# Calculated Young's modulus and transverse speed of sound of crystals that contain mercury

Below are 14 crystals that contain mercury with their Young's modulus and transverse speed of sound. The values come from PET-MAD-S 1.6 calculations run in UPET.

```
crystal         structure  Young's modulus (GPa)  transverse speed of sound (km/s)
HgPbSe2            P4/mmm                  62.24                             1.651
HgZnTe2              P3m1                  37.65                             1.433
Hg6Se5S              P3m1                  39.27                             1.365
Hg3TeSeS             P3m1                  35.60                             1.305
Zn2CdHg3Te6            P1                  43.40                             1.554
MgHgTeSe              R3m                  39.04                             1.588
Mg2ZnCd2Hg3Te8         Cm                  36.53                             1.506
LiCuHgPbTe4           I-4                  26.75                             1.246
ZnHg2SeS2              Cm                  50.39                             1.654
LuHg            CsCl type                  80.35                             1.519
MgHg4S5               I-4                  36.95                             1.438
YHg             CsCl type                  68.22                             1.668
Cd5HgTeSe5             Cm                  39.12                             1.561
MgHgTeSe             Pmm2                  30.21                             1.381
```

Among these crystals, LuHg has the highest Young's modulus (80.35 GPa) and LiCuHgPbTe4 the lowest Young's modulus (26.75 GPa). In most pairs of crystals, the one with the higher Young's modulus also has the higher transverse speed of sound. Not every crystal fits. Hg6Se5S has the higher Young's modulus (39.27 GPa, against 36.53 GPa for Mg2ZnCd2Hg3Te8) but the lower transverse speed of sound (1.365 km/s, against 1.506 km/s). Crystals that contain tellurium, 8 in all, average 36.04 GPa in Young's modulus, against 56.24 GPa for the rest.